**Crystals that contain selenium: volume per atom and transverse speed of sound**

For 13 crystals that contain selenium, the table gives the volume per atom and transverse speed of sound as calculated with MACE-MPA-0+D3(BJ) in MACE.

```
crystal              volume per atom (Å³)  transverse speed of sound (km/s)
Hg7Te5SeS (Cm)                     33.111                               1.2
Hg7Te5Se2 (Cm)                     33.729                               1.3
Hg3SeS2 (C2)                       24.837                               1.3
NbAg3Se4 (P-43m)                   28.812                               1.4
Lu2GaInSe6 (P-6m2)                 26.282                               1.4
NaAl2AgSe4 (I-4)                   24.864                               1.4
Zn2Cd2Te3Se (Fmm2)                 30.067                               1.7
Zn3Cd3Se5S (P3m1)                  25.158                               1.8
Mg2Cd4SeS5 (P3m1)                  24.846                               1.8
AlGaIn2Se6 (Cm)                    24.268                               1.9
LiGaSe2 (I-42d)                    22.819                               2.1
AlGaSe3 (R32)                      20.733                               2.2
Mg2ZnCdSe2S2 (C2/m)                18.951                               2.9
```

Crystals with a higher transverse speed of sound mostly have a smaller volume per atom. Zn2Cd2Te3Se and Hg3SeS2 run against this tendency. Zn2Cd2Te3Se has the higher transverse speed of sound, 1.7 km/s against 1.3 km/s, but its volume per atom, 30.067 Å³, is larger than the 24.837 Å³ of Hg3SeS2. Of the crystals in the table, 3 contain tellurium. Their mean volume per atom is 32.302 Å³, against 24.157 Å³ for the remaining ones.